The values below are calculated with r2SCAN in GPAW 26.7.0 and cover the formation energy and band gap of 8 crystals of space group P4/mbm.

| crystal | formation energy (eV/atom) | band gap (eV) |
|---|---|---|
| MgSc2Ga2 | −0.58 | 0.00 |
| Al2Mo3 | −0.01 | 0.00 |
| K3SiCl7 | −1.78 | 3.88 |
| Al3Ge2 | 0.27 | 0.00 |
| TiTa2Si2 | −0.73 | 0.00 |
| K3SiH7 | −0.25 | 3.53 |
| K3SiF7 | −3.29 | 7.18 |
| K3SiBr7 | −1.49 | 2.28 |

Moving one element down its group gives the series K3SiF7 7.18 eV, K3SiCl7 3.88 eV, K3SiBr7 2.28 eV, and the band gap drops at each step. A higher formation energy largely goes together with a smaller band gap, though not for every pair of crystals.

The tendency does not hold for K3SiH7 and TiTa2Si2. With a formation energy of −0.25 eV/atom, K3SiH7 exceeds TiTa2Si2 (−0.73 eV/atom) in this respect, but its band gap of 3.53 eV is larger than that of TiTa2Si2, which is 0.00 eV. For the 4 crystals that contain potassium, we find a mean band gap of 4.22 eV. The remaining crystals average 0.00 eV.